## Calculated mean nearest-neighbour distance and effective hole mass of crystals of space group Pm

In this exercise we work with 8 crystals of space group Pm, whose mean nearest-neighbour distance and effective hole mass were computed at the PBE level in SIESTA. Only the mean atomic mass was obtained without calculation, simply from the formula.

```
crystal,mean nearest-neighbour distance (Å),mean atomic mass (u),hole mass (mₑ)
Ta3VO10,1.853,53.8,2.95
TiWO5,1.860,44.5,1.91
MgCdGe2O4,1.983,43.2,1.49
Mg6Zn3CdO10,2.141,30.7,1.14
Al3Ga2In3As6P2,2.491,67.3,0.13
Zn3GeTeSe2S,2.507,73.3,0.56
Mg3HgSeS3,2.507,56.1,0.44
Zn8Te5Se2S,2.544,84.4,0.20
```

As a rule, though not without exceptions, a larger effective hole mass goes with a smaller mean nearest-neighbour distance in this table. Zn3GeTeSe2S runs against this trend. Its effective hole mass is larger than that of Al3Ga2In3As6P2 (0.56 mₑ against 0.13 mₑ), yet its mean nearest-neighbour distance is larger (2.507 Å against 2.491 Å). Splitting the table helps. For the 4 crystals that contain oxygen, the mean effective hole mass is 1.87 mₑ, and for the remaining ones it is 0.33 mₑ. The effective hole mass ranges from 0.13 mₑ for Al3Ga2In3As6P2 up to 2.95 mₑ for Ta3VO10.